For 11 films with (100) faces, the table gives ionisation energy, band gap and electron affinity. The values come from PBE+D4 calculations run in CP2K. The crystal structures were relaxed beforehand with PBEsol.

```
crystal           crystal structure                     film  ionisation energy (eV)  band gap (eV)  electron affinity (eV)
GaIn2As2N(100)                 Imm2                    3.8 Å                    5.30            1.6                    3.75
GaInAs2(100)                      –  12 Å, As at the surface                    4.98            0.9                    4.05
Ga2O3(100)                     C2/m                   11.9 Å                    7.02            2.2                    4.77
Ga3In3SbAs5(100)                  –  12 Å, Sb at the surface                    4.85            1.0                    3.89
In3AsP2(100)                  I-4m2                    8.4 Å                    5.15            1.1                    4.00
Cd3Hg2Te5(100)                I-4m2                    6.9 Å                    5.00            1.3                    3.69
CsCNO(100)                     Pnma                   11.7 Å                    5.77            4.4                    1.32
SiO2(100)                    Pna2_1                   10.2 Å                    6.97            2.7                    4.30
In5Sb2As3(100)                I-4m2                    4.4 Å                    4.75            1.0                    3.79
CsAg3S2(100)                   C2/m                   14.6 Å                    3.97            0.5                    3.44
CsSrBr3(100)                   Pnma                    8.4 Å                    6.50            4.2                    2.30
```

Of all entries, CsCNO(100) has the largest band gap (4.4 eV) and CsAg3S2(100) the smallest (0.5 eV). As a rule, the entries with a larger band gap are also those with a higher ionisation energy.

CsCNO(100) and Ga2O3(100) go against this: CsCNO(100) has the larger band gap of the two (4.4 eV against 2.2 eV), yet its ionisation energy is lower, 5.77 eV against 7.02 eV. The mean band gap is 3.1 eV among the 3 crystals that contain oxygen and 1.4 eV among the others.